# Calculated outward shift of the neighbours, density of states near the Fermi level and defect formation energy of bismuth vacancies in crystals that contain bismuth

The values in this table come from PBEsol calculations in VASP and cover the outward shift of the neighbours, density of states near the Fermi level and defect formation energy of 11 bismuth vacancies in crystals that contain bismuth.

| crystal | crystal structure | defect | mean outward shift of neighbours (Å) | DOS within 0.4 eV of the Fermi level (states/eV per atom) | defect formation energy (eV) |
|---|---|---|---|---|---|
| Sc2InBiN4 | P4/mmm | Bi vacancy, cell of 31 atoms | 0.050 | 0.1 | 0.070 |
| CoBi | NiAs type | Bi vacancy, cell of 31 atoms | 0.029 | 1.1 | 3.326 |
| InBiH6 | P4/mmm | Bi vacancy, cell of 31 atoms | 0.169 | 0.1 | 1.334 |
| In2Bi | P6_3/mmc | Bi vacancy, cell of 35 atoms | -0.060 | 0.5 | 0.850 |
| La2BiO2 | I4/mmm | Bi vacancy, cell of 24 atoms | -0.028 | 0.2 | 1.398 |
| PdBi | NiAs type | Bi vacancy, cell of 31 atoms | 0.012 | 0.5 | 1.664 |
| TaBiSN2 | P-6m2 | Bi vacancy, cell of 29 atoms | 0.345 | 0.3 | 2.171 |
| GaBi | zinc blende | Bi vacancy, cell of 31 atoms | -0.853 | 0.4 | 2.268 |
| Ga2InBi2Sb | P3m1 | Bi vacancy (next to 3 Ga and 1 In), cell of 23 atoms | -0.336 | 0.2 | 1.985 |
| Rh2Bi | antifluorite | Bi vacancy, cell of 23 atoms | -0.475 | 0.8 | 3.394 |
| Nb3Bi | Pm-3n | Bi vacancy, cell of 31 atoms | -0.066 | 1.0 | 4.508 |

Averaged over the 4 crystals that contain indium, the density of states near the Fermi level is 0.2 states/eV per atom, compared with 0.6 states/eV per atom for the rest. Where the density of states near the Fermi level is higher, the defect formation energy is mostly higher too. The tendency does not hold between the Bi vacancy in In2Bi and the Bi vacancy in Ga2InBi2Sb: the density of states near the Fermi level is 0.5 states/eV per atom for the Bi vacancy in In2Bi and 0.2 states/eV per atom for the Bi vacancy in Ga2InBi2Sb, but the defect formation energy is 0.850 eV for the Bi vacancy in In2Bi and 1.985 eV for the Bi vacancy in Ga2InBi2Sb, so the Bi vacancy in In2Bi has the lower defect formation energy.